# Calculated elastic constant C11 and transverse speed of sound of crystals of three elements

Calculated values of the elastic constant C11 and transverse speed of sound are given below for 17 crystals of three elements. They were obtained with rigid-ion Morse, using LAMMPS.

| crystal | structure | C11 (GPa) | transverse speed of sound (km/s) |
|---|---|---|---|
| LiAlO2 | R-3m | 425.2 | 5.56 |
| MgTiO3 | R-3 | 324.2 | 4.57 |
| Ca3MgO4 | P4/mmm | 210.7 | 4.55 |
| SrZrO3 | cubic perovskite | 401.2 | 4.39 |
| Ca2MgO3 | P-3m1 | 193.6 | 4.29 |
| SrGeO3 | cubic perovskite | 287.5 | 4.23 |
| SiSn3O8 | R-3 | 448.7 | 4.03 |
| CoSnO3 | R3c | 298.9 | 3.79 |
| Mg2Ge3O8 | P6_3mc | 359.0 | 3.74 |
| CaZnO2 | R-3m | 203.5 | 3.53 |
| BaSiO3 | cubic perovskite | 219.6 | 3.51 |
| Sr6GeO8 | Fm-3m | 152.8 | 3.10 |
| ZrSiO4 | F-43m | 118.1 | 2.95 |
| LiAlO2 | P4_12_12 | 119.6 | 2.82 |
| Mg2Zn3O5 | I-4m2 | 207.5 | 2.76 |
| MgZn5O6 | P31m | 205.3 | 2.66 |
| CaZn5O6 | R3 | 182.4 | 2.55 |

At one end of the range lies LiAlO2 (R-3m), with a transverse speed of sound of 5.56 km/s, and at the other end lies CaZn5O6, with a transverse speed of sound of 2.55 km/s. The elastic constant C11 tends to be higher where the transverse speed of sound is higher. An exception is provided by Ca3MgO4 and Mg2Ge3O8. The transverse speed of sound is higher for Ca3MgO4, at 4.55 km/s compared with 3.74 km/s, yet the elastic constant C11 of Ca3MgO4 is lower, at 210.7 GPa compared with 359.0 GPa. A further exception is provided by Ca2MgO3 and BaSiO3. The higher transverse speed of sound is found for Ca2MgO3 (4.29 km/s against 3.51 km/s), yet its elastic constant C11 of 193.6 GPa is lower than the 219.6 GPa obtained for BaSiO3. A mean transverse speed of sound of 2.88 km/s is obtained for the 4 crystals that contain zinc, as compared with 3.96 km/s for the others.